### Data for copper vacancies in crystals that contain sulfur: calculated density of states near the Fermi level and defect formation energy

We calculated the density of states near the Fermi level and defect formation energy of 11 copper vacancies in crystals that contain sulfur with PBEsol. The calculations were run in VASP 6.6.1, and the results are collected in the table below.

\begin{tabular}{lrrrr}
\hline
crystal & crystal structure & defect & DOS within 0.4 eV of the Fermi level (states/eV per atom) & defect formation energy (eV) \\
\hline
CsCu4S3 & P4/mmm & Cu vacancy, cell of 31 atoms & 0.548 & 0.389 \\
ZnCu2PbS4 & I-4 & Cu vacancy (site 1 of 2), cell of 31 atoms & 0.328 & 1.180 \\
Cr2CuS4 & spinel & Cu vacancy, cell of 27 atoms & 0.420 & 1.184 \\
Cu3AsS4 & P-43m & Cu vacancy, cell of 31 atoms & 0.454 & 0.858 \\
FeCu2Se2S & P3m1 & Cu vacancy (next to 3 S), cell of 35 atoms & 0.567 & 0.952 \\
CuRh2S4 & spinel & Cu vacancy, cell of 27 atoms & 0.567 & 1.537 \\
GaCuS2 & R-3m & Cu vacancy, cell of 27 atoms & 0.407 & 0.068 \\
Na2TiCuS4 & P-6m2 & Cu vacancy, cell of 31 atoms & 0.609 & 0.702 \\
NaCu4S4 & P-3m1 & Cu vacancy (4-fold site), cell of 35 atoms & 0.307 & 0.924 \\
Cu6SeS5 & P3m1 & Cu vacancy (site 1 of 6), cell of 35 atoms & 0.364 & 0.846 \\
KCu4S3 & P4/mmm & Cu vacancy, cell of 31 atoms & 0.552 & 0.380 \\
\hline
\end{tabular}

Among these crystals the density of states near the Fermi level is highest for the Cu vacancy in Na2TiCuS4 and lowest for the Cu vacancy in NaCu4S4, with values of 0.609 states/eV per atom and 0.307 states/eV per atom. In this table the density of states near the Fermi level and the defect formation energy show no clear relation to each other. Only neutral defects are included. Their energies are given for exchange of atoms with the pure elements.